**Densities of states near the Fermi level in a set of crystals of two elements**

The 12 crystals of two elements in the table below are compared by their densities of states near the Fermi level, which were computed with VASP 6.6.1 at the PBEsol+SOC level. These calculations start from crystal structures which had been relaxed with r2SCAN beforehand. The mean atomic mass in the table is not a result of the calculations, since it follows directly from the chemical formula.

```
crystal,mean atomic mass (u),DOS within 0.2 eV of the Fermi level (states/eV per atom)
Ti2Al (P6_3/mmc),40.91,1.149
Nb3Cu4 (I4/mmm),76.13,0.698
NiPt (CsCl type),126.89,1.697
MoSe2 (rutile),84.63,0.732
NbMo (Imm2),94.43,0.630
Ru3Ge (P6_3/mmc),93.96,1.505
V3Cu (Pm-3n),54.09,1.635
VRu (Imma),76.01,0.928
Cr3Ge (P6_3/mmc),57.15,0.975
TiIr3 (Cu3Au type),156.13,0.679
TiRh7 (Fm-3m),96.03,0.897
IrO2 (rutile),74.74,0.461
```

Knowing the density of states near the Fermi level of a crystal in this table does not give a clear indication of its mean atomic mass.